# Surface energy and mean nearest-neighbour distance of films with (110) faces

For 7 films with (110) faces, the surface energy and mean nearest-neighbour distance were calculated with PET-MAD-S 1.6 in UPET. The results are listed in the table below.

| crystal | crystal structure | film | surface energy (J/m²) | mean nearest-neighbour distance (Å) |
|---|---|---|---|---|
| HfN(110) | rock salt | 4.8 Å | 3.0 | 2.2174 |
| LaC2(110) | I4/mmm | 13.8 Å | 0.6 | 1.7385 |
| ZnS(110) | zinc blende | 11.4 Å | 0.5 | 2.2895 |
| Na3Bi(110) | Fm-3m | 10.7 Å | 0.4 | 3.1696 |
| Ra(110) | bcc | 10.7 Å | 0.2 | 4.6138 |
| CuI(110) | zinc blende | 10.5 Å | 0.2 | 2.5548 |
| TlI(110) | rock salt | 10.1 Å | 0.2 | 3.3394 |

Sorted by surface energy, the crystals fall roughly into the reverse order by mean nearest-neighbour distance. A higher surface energy usually comes with a smaller mean nearest-neighbour distance. Compare HfN(110) (surface energy 3.0 J/m², mean nearest-neighbour distance 2.2174 Å) with LaC2(110) (surface energy 0.6 J/m², mean nearest-neighbour distance 1.7385 Å). The surface energy is higher for HfN(110), but the mean nearest-neighbour distance is larger, contrary to the tendency.